Using Quantum ESPRESSO at the LDA level, we calculated the Fermi velocities of 9 crystals that contain platinum. The results are tabulated below. The crystal structures were relaxed beforehand with PBEsol. The mean atomic mass column is taken from the formula rather than from the calculations.

\begin{tabular}{lrr}
\hline
crystal & mean Fermi velocity (×10⁵ m/s) & mean atomic mass (u) \\
\hline
Cu2Pt (I4/mmm) & 7.990 & 107.39 \\
Al3Pt (R-3m) & 7.011 & 69.01 \\
PtTeSe (P3m1) & 5.396 & 133.88 \\
CoPtGe (half-Heusler) & 5.134 & 108.88 \\
PdPtTeSe (Pmm2) & 3.899 & 127.02 \\
BeNiPt2 (P4/mmm) & 3.587 & 114.47 \\
Co2NiPt (P4/mmm) & 3.311 & 92.91 \\
PdPtTeS (Pmm2) & 3.136 & 115.29 \\
FeCoPt (P3m1) & 2.680 & 103.29 \\
\hline
\end{tabular}

Within this set, knowing the Fermi velocity of a crystal says little about its mean atomic mass. Of the crystals listed, Cu2Pt has the highest Fermi velocity (7.990 ×10⁵ m/s) and FeCoPt the lowest (2.680 ×10⁵ m/s).